This table covers 9 point defects in crystals that contain carbon. Their density of states near the Fermi level and change in volume per atom were calculated in VASP 6.6.1 at the SCAN level.

```
crystal,crystal structure,defect,DOS within 0.4 eV of the Fermi level (states/eV per atom),change in volume (%)
Ti5Al2C3,R-3m,20% Nb,0.34,2.1
Ti5CN4,I4/m,20% Mn,0.38,0.1
Hf4NbC5,I4/mmm,20% O,0.22,-0.8
Ti3CN2,P2_1/m,25% B,0.27,2.9
Zr3CN,R3c,25% S,0.51,3.3
Si3C2,R-3m,"N-doped, cell of 40 atoms",0.16,-1.0
Hf2Ti3C2N3,Cm,25% Si,0.32,5.8
TaC,I4/mmm,"N-doped, −1.6% biaxial strain in the (001) plane, cell of 32 atoms",0.27,0.0
TaNbCN,P3m1,25% P,0.38,5.7
```

Looking across the table, density of states near the Fermi level and change in volume per atom mostly move together, a higher density of states near the Fermi level usually meaning a larger change in volume per atom. Compare Ti5CN4 with 20% Mn and Hf2Ti3C2N3 with 25% Si: Ti5CN4 with 20% Mn has the higher density of states near the Fermi level, 0.38 states/eV per atom against 0.32 states/eV per atom, yet its change in volume per atom of 0.1 % is smaller than the 5.8 % found for Hf2Ti3C2N3 with 25% Si.